**Crystals with the rock-salt structure that contain chlorine: lattice parameter a, elastic constant C12, density and elastic constant C11**

Here we compare 6 crystals with the rock-salt structure that contain chlorine by their lattice parameter a, elastic constant C12, density and elastic constant C11. All values come from calculations with SevenNet-0 in SevenNet.

| crystal | a (Å) | C12 (GPa) | density (g/cm³) | C11 (GPa) |
|---|---|---|---|---|
| CsCl | 6.994 | 6.4 | 3.27 | 18.15 |
| RbCl | 6.713 | 5.2 | 2.66 | 26.83 |
| KCl | 6.372 | 3.7 | 1.91 | 32.38 |
| NaCl | 5.688 | 13.9 | 2.11 | 48.99 |
| LiCl | 5.137 | 29.7 | 2.08 | 66.36 |
| CuCl | 5.107 | 63.9 | 4.94 | 51.91 |

- The smallest lattice parameter a belongs to CuCl (5.107 Å), the largest lattice parameter a to CsCl (6.994 Å).
- When we move to crystals whose lattice parameter a is larger, the elastic constant C11 mostly becomes lower.
- The tendency does not hold for LiCl and CuCl. Although LiCl has a larger lattice parameter a (5.137 Å against 5.107 Å), its elastic constant C11 is higher than that of CuCl (66.36 GPa against 51.91 GPa).
- When one element moves down its group and the rest stays the same, the lattice parameter a increases each time: LiCl 5.137 Å, NaCl 5.688 Å, KCl 6.372 Å, RbCl 6.713 Å, CsCl 6.994 Å.